For 10 point defects in crystals that contain silicon, the following table gives the outward shift of the neighbours, defect formation energy and maximum shift of a host atom. These values come from calculations with MACE-MPA-0, carried out in MACE.

```
crystal,crystal structure,defect,mean outward shift of neighbours (Å),defect formation energy (eV),max. shift of a host atom (Å)
Si3Ge5,P3m1,"Ge vacancy (site 2 of 5), cell of 31 atoms",-0.2,2.52,0.45
Si2Ge,C2/m,"Ge-on-Si antisite (site 4 of 4), cell of 24 atoms",0.0,0.06,0.04
ScCuSi,P-62m,"Cu-on-Si antisite (next to 3 Cu and 6 Sc), cell of 27 atoms",0.0,1.70,0.08
Si7Sn,Cm,"Sn vacancy, cell of 31 atoms",-0.4,2.71,0.54
TiIrSi2,P2_1/m,"Ti vacancy, cell of 31 atoms",-0.1,1.51,0.32
MoSiC2,P-4m2,"Si-on-Mo antisite, cell of 32 atoms",-0.1,-0.79,0.15
SiGe2Pb3C6,P31m,"C vacancy (next to 1 Ge and 3 Pb), cell of 35 atoms",-0.1,-1.81,0.19
SiGe,zinc blende,"Si-on-Ge antisite, cell of 32 atoms",0.0,-0.12,0.03
Si3GeO8,C2,"Ge-on-Si antisite (site 1 of 2), cell of 24 atoms",0.1,3.60,0.20
SiGeSn2O8,Immm,"Ge-on-Sn antisite, cell of 24 atoms",-0.1,0.20,0.12
```

The maximum shift of a host atom ranges from 0.03 Å for the Si-on-Ge antisite in SiGe up to 0.54 Å for the Sn vacancy in Si7Sn, so these two crystals mark the smallest and the largest maximum shift of a host atom in the table. If we order the crystals by maximum shift of a host atom, we see that those with a larger maximum shift of a host atom mostly have a smaller outward shift of the neighbours, though not in every case. A counterexample is provided by the Ge-on-Si antisite in Si3GeO8, whose maximum shift of a host atom of 0.20 Å is larger than the 0.12 Å of the Ge-on-Sn antisite in SiGeSn2O8, while its outward shift of the neighbours (0.1 Å) is nevertheless larger than the -0.1 Å of the Ge-on-Sn antisite in SiGeSn2O8.

These are neutral defects, and their energies are stated for the exchange of atoms with the pure elements.